The table below lists the ionisation energy and mean nearest-neighbour distance of 15 films that contain tin, which I calculated with PBEsol in VASP.

| crystal | crystal structure | film | ionisation energy (eV) | mean nearest-neighbour distance (Å) |
|---|---|---|---|---|
| Mg2SnO4(010) | Pbam | 4.9 Å | 6.23 | 1.915 |
| Sr2TiSnO6(100) | I4/m | 5.6 Å | 5.50 | 2.006 |
| SnO2(001) | – | 8 Å, Sn at the surface | 6.46 | 2.009 |
| Sr2HfSnO6(100) | I4/m | 5.7 Å | 5.44 | 2.078 |
| Hf3Sn3S4O8(010) | – | 7 Å, S at the surface | 6.70 | 2.112 |
| ZnSnTeC(11-20) | R3m | 7.6 Å | 4.84 | 2.171 |
| ZnSnAs2(110) | I-42d | 4.1 Å | 5.13 | 2.465 |
| ZnSnSbP(110) | – | 9 Å, P at the surface | 4.89 | 2.499 |
| Hf2NiPtSn2(11-20) | R3m | 4.4 Å | 4.24 | 2.517 |
| Sn2SeS(100) | Pmn2_1 | 4.1 Å | 4.86 | 2.664 |
| MgSnPbSe3(11-20) | P3m1 | 4.1 Å | 5.13 | 2.674 |
| SnPb4TeS4(11-20) | R3m | 8.5 Å | 4.42 | 2.736 |
| Mg6SiSn2(001) | Immm | 21.0 Å | 3.94 | 2.788 |
| Sn2TeSe(11-20) | R-3m | 4.3 Å | 4.77 | 2.794 |
| Sn2Sb2Te5(010) | Cm | 12.4 Å | 4.50 | 2.900 |

Of the crystals in the table, Hf3Sn3S4O8(010) has the highest ionisation energy (6.70 eV) and Mg6SiSn2(001) the lowest (3.94 eV). There is a general tendency for the ionisation energy to be lower when the mean nearest-neighbour distance is larger. For MgSnPbSe3(11-20) and ZnSnTeC(11-20), the trend is reversed: MgSnPbSe3(11-20) has the larger mean nearest-neighbour distance of the two (2.674 Å and 2.171 Å), but the ionisation energy of MgSnPbSe3(11-20) (5.13 eV) is higher than that of ZnSnTeC(11-20) (4.84 eV). A similar departure occurs for Hf3Sn3S4O8(010) relative to Sr2TiSnO6(100): the mean nearest-neighbour distance is larger for Hf3Sn3S4O8(010) (2.112 Å versus 2.006 Å), but the ionisation energy is higher for Hf3Sn3S4O8(010) (6.70 eV versus 5.50 eV). Sr2HfSnO6(100) and Hf3Sn3S4O8(010) have nearly the same mean nearest-neighbour distance (2.078 Å and 2.112 Å), but clearly different ionisation energies (5.44 eV and 6.70 eV). I find a mean ionisation energy of 6.07 eV for the 5 crystals that contain oxygen, and 4.67 eV for the rest.